Calculated mean nearest-neighbour distance and surface energy of films with (100) faces that contain tungsten

The table below gives the mean nearest-neighbour distance and surface energy of 9 films with (100) faces that contain tungsten, which I calculated with EAM in LAMMPS.

```
crystal       crystal structure    film  mean nearest-neighbour distance (Å)  surface energy (J/m²)
TiW3(100)                  C2/m   4.5 Å                                 2.69                   2.17
Pt3W(100)                I4/mmm   7.8 Å                                 2.73                   2.17
WMo3(100)                  C2/m   8.9 Å                                 2.70                   2.30
TiW(100)                 P2_1/m  10.9 Å                                 2.73                   2.30
Ta2W(100)                  Fmmm   8.1 Å                                 2.75                   2.53
WMo5(100)                  C2/m  11.5 Å                                 2.68                   2.55
TaWMo(100)                 I4mm   9.5 Å                                 2.74                   2.64
TaW(100)                   Cmmm  11.3 Å                                 2.76                   2.65
TaW2Mo2(100)               C2/m   6.5 Å                                 2.69                   2.92
```

Taking only the 4 crystals that contain tantalum, the mean surface energy is 2.69 J/m², compared with 2.30 J/m² for all other entries. In this set, knowing the mean nearest-neighbour distance of a crystal tells little about its surface energy.